**Crystals of space group P3m1 and their calculated formation energy, elastic constant C33 and estimated Vickers hardness**

The table below lists the formation energy, elastic constant C33 and estimated Vickers hardness of 8 crystals of space group P3m1, calculated with r2SCAN in VASP.

```
crystal	formation energy (eV/atom)	C33 (GPa)	estimated Vickers hardness (GPa)
GaAlN2	-1.177	398	18.4
GaAlP2	-0.624	196	8.1
Al6SbAs5	-0.544	147	6.4
Al2InAs3	-0.527	140	5.8
Al3SbP2	-0.500	155	6.6
GaInN2	-0.321	321	11.1
AlInSbAs	-0.311	121	4.5
Al2InSb3	-0.238	101	4.3
```

- Of the crystals listed, Al2InSb3 has the highest formation energy, at -0.238 eV/atom, while GaAlN2 has the lowest, at -1.177 eV/atom.
- The estimated Vickers hardness and the formation energy broadly move in opposite directions. Crystals with a higher estimated Vickers hardness mostly have a lower formation energy.
- An exception is GaInN2: its estimated Vickers hardness (11.1 GPa) is higher than that of Al6SbAs5 (6.4 GPa), yet its formation energy (-0.321 eV/atom) is higher than that of Al6SbAs5 (-0.544 eV/atom).
- Of the crystals listed, 4 contain indium. Their mean formation energy is -0.349 eV/atom, while the others have a mean of -0.711 eV/atom.